The table below lists formation energy, minimum direct gap and effective hole mass for 9 crystals that contain aluminium. All values are calculated, using PBEsol in Quantum ESPRESSO.

| crystal | structure | formation energy (eV/atom) | minimum direct gap (eV) | hole mass (mₑ) |
|---|---|---|---|---|
| Al8Ga2Sb5AsP4 | C2 | -0.253 | 0.675 | 0.20 |
| LaAl2BiO6 | P4_2/mcm | -2.782 | 2.956 | 1.05 |
| Al2GeSe | I-42d | -0.314 | 1.295 | 0.52 |
| Al5GaAs2P4 | Cm | -0.495 | 1.463 | 0.34 |
| ScAlO3 | R32 | -3.299 | 4.523 | 1.23 |
| Al3Ga2In2P7 | I-4m2 | -0.410 | 1.464 | 0.25 |
| Sc2AlInN4 | I-4m2 | -1.220 | 1.536 | 0.64 |
| YAl4InN6 | P3m1 | -1.116 | 1.514 | 0.79 |
| Al6SbAsP4 | Pm | -0.444 | 0.558 | 0.31 |

Crystals with a higher formation energy mostly have a smaller effective hole mass. It's a tendency, not a rule. Al6SbAsP4 and Al2GeSe are a counterexample. With -0.314 eV/atom against -0.444 eV/atom, Al2GeSe has the higher formation energy. But its effective hole mass is larger: 0.52 mₑ, against 0.31 mₑ for Al6SbAsP4.

Al8Ga2Sb5AsP4 has the highest formation energy, at -0.253 eV/atom. ScAlO3 has the lowest, at -3.299 eV/atom. The mean formation energy is -0.400 eV/atom for the 4 crystals that contain phosphorus. For all others it is -1.746 eV/atom.

The calculations say nothing about whether each crystal can be made. Some of them exist only on paper.